The table that follows reports the elastic constant C33, Fermi velocity and elastic constant C13 of 7 crystals of two elements, each calculated with r2SCAN in VASP.

| crystal | structure | C33 (GPa) | mean Fermi velocity (×10⁵ m/s) | C13 (GPa) |
|---|---|---|---|---|
| ZrSe | NiAs type | 249.35 | 3.85 | 88.11 |
| ScB2 | P6/mmm | 394.00 | 6.32 | 66.02 |
| AlAs | NiAs type | 179.63 | 7.05 | 54.43 |
| TiIn | P4/mmm | 155.24 | 4.02 | 76.24 |
| TaN | wurtzite | 550.15 | 2.80 | 217.15 |
| TiN | WC type | 715.39 | 2.92 | 67.40 |
| IrPb | NiAs type | 241.16 | 6.72 | 123.83 |

The Fermi velocity and the elastic constant C33 largely run against each other, so a higher Fermi velocity mostly comes with a lower elastic constant C33. The trend does not hold for IrPb and TiIn. Although the Fermi velocity of IrPb, 6.72 ×10⁵ m/s, is higher than that of TiIn, 4.02 ×10⁵ m/s, its elastic constant C33 is higher, at 241.16 GPa against 155.24 GPa. The values of the Fermi velocity span from 2.80 ×10⁵ m/s, found for TaN, to 7.05 ×10⁵ m/s, found for AlAs.